## Calculated band gap and electron affinity of films that contain antimony

Below are the band gap and electron affinity of 15 films that contain antimony, as calculated using LDA in CP2K. The crystal structures were relaxed beforehand with r2SCAN.

| crystal | crystal structure | film | band gap (eV) | electron affinity (eV) |
|---|---|---|---|---|
| NaCdSb(010) | Pnma | 4.7 Å | 0.63 | 3.43 |
| In3SbAsP(010) | Cm | 4.4 Å | 1.43 | 3.81 |
| CdSiSbN(11-20) | P3m1 | 9.8 Å | 0.73 | 4.23 |
| Al5SbAs3P(010) | Cm | 4.1 Å | 1.95 | 3.81 |
| In5Sb3P2(100) | Imm2 | 4.4 Å | 1.31 | 3.89 |
| CaZn2Sb2(10-11) | P-3m1 | 6.8 Å | 0.52 | 3.88 |
| Ga3In2SbAs4(11-20) | R3m | 8.4 Å | 0.91 | 4.04 |
| AlInBSb3(010) | Cm | 8.3 Å | 0.39 | 4.47 |
| CaZrNi2Sb2(11-20) | R3m | 4.3 Å | 0.41 | 3.32 |
| BSbO4(110) | I4_1/amd | 6.7 Å | 1.37 | 6.89 |
| RbSbF6(11-20) | R-3 | 3.9 Å | 5.43 | 4.34 |
| Al2GaInSbAs3(010) | Cm | 4.2 Å | 1.66 | 3.76 |
| InSb(10-10) | wurtzite | 11.9 Å | 0.49 | 4.22 |
| Al2GaInSb4(010) | Cm | 11.0 Å | 0.60 | 4.26 |
| Ga5Sb2As2P(11-20) | R3m | 4.1 Å | 1.29 | 3.94 |

The electron affinity and the band gap do not appear to be related in any consistent way here.